Films that contain titanium, minimum direct gap, electron affinity, surface energy and ionisation energy from calculation

Table contents: minimum direct gap, electron affinity, surface energy and ionisation energy of 8 films that contain titanium, from PBEsol calculations performed with Quantum ESPRESSO.

| crystal | crystal structure | film | minimum direct gap (eV) | electron affinity (eV) | surface energy (J/m²) | ionisation energy (eV) |
|---|---|---|---|---|---|---|
| TiSnO4(100) | Pmn2_1 | 4.6 Å | 1.469 | 4.669 | 1.99 | 6.07 |
| Ti2InN3(10-10) | P-3m1 | 5.3 Å | 1.139 | 4.686 | 1.65 | 5.56 |
| TiGe2O6(001) | C2 | 5.8 Å | 2.368 | 4.924 | 1.44 | 7.29 |
| MgTi2O5(001) | Cmcm | 5.0 Å | 3.098 | 3.226 | 1.36 | 6.00 |
| TiO2(101) | P4_2/mnm | 9.9 Å | 2.138 | 4.614 | 1.11 | 6.75 |
| ZrTiO4(100) | I-4m2 | 9.7 Å | 2.664 | 4.028 | 0.80 | 6.43 |
| TiSiO4(100) | Cmmm | 6.2 Å | 3.465 | 4.621 | 0.57 | 7.82 |
| MgTiBi2O6(11-20) | R-3 | 5.6 Å | 3.301 | 2.201 | 0.48 | 5.31 |

A higher surface energy is mostly accompanied by a smaller minimum direct gap. For TiSnO4(100) and Ti2InN3(10-10) the trend does not hold: TiSnO4(100) has the higher surface energy (1.99 J/m², 1.65 J/m² for Ti2InN3(10-10)), and its minimum direct gap of 1.469 eV is larger than the 1.139 eV of Ti2InN3(10-10). Among the listed crystals, surface energy is highest for TiSnO4(100) (1.99 J/m²) and lowest for MgTiBi2O6(11-20) (0.48 J/m²).